Table of volume per atom, effective electron mass, density and minimum direct gap for crystals of space group Amm2

Here are calculated volume per atom, effective electron mass, density and minimum direct gap for 12 crystals of space group Amm2. The calculations were done with r2SCAN in VASP 6.6.1.

```
crystal       volume per atom (Å³)  electron mass (mₑ)  density (g/cm³)  minimum direct gap (eV)
KScPb2S6                      31.3               0.446              3.7                    0.892
AlGaIn6S8                     25.8               0.415              4.2                    1.124
HfPN3                         14.1               0.532              5.9                    1.220
Cd2Pb2TeSeS2                  31.7               0.399              6.0                    1.244
AlGa3As3P                     22.1               0.101              4.6                    1.383
MgCd3Se4                      28.3               0.128              5.0                    1.446
TaNb2VO10                     16.3               1.236              4.2                    2.324
BaSrTi2O6                     12.5               0.701              5.6                    2.631
ZrSiPb2O6                     13.4               0.319              7.8                    2.787
K3Ta2NbB2O12                  13.2               0.650              5.0                    2.954
PbZrO3                        14.6               0.355              7.9                    3.360
MgSiP2O8                      10.1               0.488              3.3                    4.477
```

Of all entries, Cd2Pb2TeSeS2 has the largest volume per atom, at 31.7 Å³, and MgSiP2O8 has the smallest, at 10.1 Å³. I see a general tendency for a larger minimum direct gap to go with a smaller volume per atom. One case against the trend: for MgCd3Se4 the minimum direct gap is 1.446 eV and the volume per atom is 28.3 Å³, for HfPN3 the minimum direct gap is 1.220 eV and the volume per atom is 14.1 Å³. The larger minimum direct gap here comes with the larger volume per atom. The 3 crystals that contain sulfur have a mean volume per atom of 29.6 Å³. The others average 16.1 Å³.